### Point defects in crystals that contain sulfur: distance to the site's neighbours and change in volume per atom

For 10 point defects in crystals that contain sulfur, the table gives distance to the site's neighbours and change in volume per atom as calculated with PET-OMAD-S+D3(BJ) in UPET.

```
crystal      crystal structure                                             defect  mean distance to neighbours (Å)  change in volume (%)
W2SeS3                     R3m                         Sb-doped, cell of 24 atoms                           2.7151                   2.9
ZnS                      I-4m2     6.25% P, −1% biaxial strain in the (001) plane                           2.2566                   0.3
Mg2SeS                     R3m                         Cl-doped, cell of 32 atoms                           2.5967                   0.2
KAg2PS4                  I-42m                                           12.5% Mg                           2.4621                   0.1
ZnCu2GeS4               Pmn2_1                         Ga-doped, cell of 32 atoms                           2.2581                   0.0
WSeS                      P3m1                                           8.33% As                           2.5485                  -0.3
W4SeS7                      Cm                                            14.3% P                           2.4359                  -0.4
MgCdTeS                     Cm  25% Al, −0.5% biaxial strain in the (11-20) plane                           2.5414                  -1.1
MgSnSeS                    R3m                         Cu-doped, cell of 28 atoms                           2.7087                  -1.4
Cd2Hg4Te3S3               P3m1                                             25% Ga                           2.4838                  -1.5
```

The distance to the site's neighbours is largest for Sb-doped W2SeS3 (2.7151 Å) and smallest for ZnS with 6.25% P (2.2566 Å). Here, knowing the distance to the site's neighbours of a crystal says little about its change in volume per atom. For Sb-doped W2SeS3 and Cu-doped MgSnSeS, similar values of distance to the site's neighbours, 2.7151 Å and 2.7087 Å, come with distinct values of change in volume per atom, 2.9 % and -1.4 %.